**Minimum direct gap and effective electron mass in crystals that contain boron from calculations**

This table lists the minimum direct gap and effective electron mass of 13 crystals that contain boron. The values were calculated with HSE06 in VASP 6.6.1.

| crystal | structure | minimum direct gap (eV) | electron mass (mₑ) |
|---|---|---|---|
| AlAg2BSe4 | I-4 | 2.45 | 0.163 |
| Ga2BP3 | Imm2 | 1.92 | 0.327 |
| GaBN2 | R3m | 4.86 | 0.415 |
| BP | wurtzite | 3.64 | 0.325 |
| In2BP3 | Imm2 | 1.33 | 0.336 |
| InAg2BS4 | I-4 | 2.44 | 0.213 |
| SrB2C2 | I4/mcm | 1.39 | 0.760 |
| Na2AlBSe4 | I-4 | 3.70 | 0.233 |
| AlBN2 | R3m | 5.38 | 0.404 |
| Ga2BAs2P | Imm2 | 1.35 | 0.306 |
| AlAu2BSe4 | I-4 | 1.33 | 0.117 |
| InBN2 | R3m | 2.05 | 0.240 |
| CuBSe2 | I-42d | 2.41 | 0.389 |

There is no obvious pattern linking the minimum direct gap to the effective electron mass in these data. The effective electron mass ranges from 0.117 mₑ for AlAu2BSe4 to 0.760 mₑ for SrB2C2. The 4 crystals that contain selenium have a mean effective electron mass of 0.226 mₑ. The other crystals have a mean effective electron mass of 0.370 mₑ. One element changes down its group in the series AlBN2 0.404 mₑ, GaBN2 0.415 mₑ, InBN2 0.240 mₑ. The effective electron mass neither increases nor decreases all the way.